This page collects density, band gap and mean nearest-neighbour distance for 7 crystals that contain sulfur. All values come from PBE+D3(BJ) calculations in CP2K.

```
crystal       structure  density (g/cm³)  band gap (eV)  mean nearest-neighbour distance (Å)
ZnCd2HgS4          P3m1              5.3            0.6                                 2.47
ZnS           NiAs type              5.0            0.4                                 2.53
SnPbSO2            I4mm              7.5            0.0                                 2.39
Li2S       antifluorite              1.7            3.7                                 2.43
Sn2SeS3            Imm2              4.7            0.5                                 2.62
Sn4Te3S5             Pm              5.5            0.0                                 2.71
Cd2SeS           Pmc2_1              5.1            0.8                                 2.58
```

The density ranges from 1.7 g/cm³ for Li2S to 7.5 g/cm³ for SnPbSO2. Crystals with a higher density mostly have a smaller band gap. The tendency does not hold for ZnCd2HgS4 and ZnS. With 5.3 g/cm³ against 5.0 g/cm³, ZnCd2HgS4 has the higher density, yet its band gap (0.6 eV) is larger than that of ZnS (0.4 eV). Averaging the density gives 5.9 g/cm³ over the 3 crystals that contain tin and 4.3 g/cm³ over the others.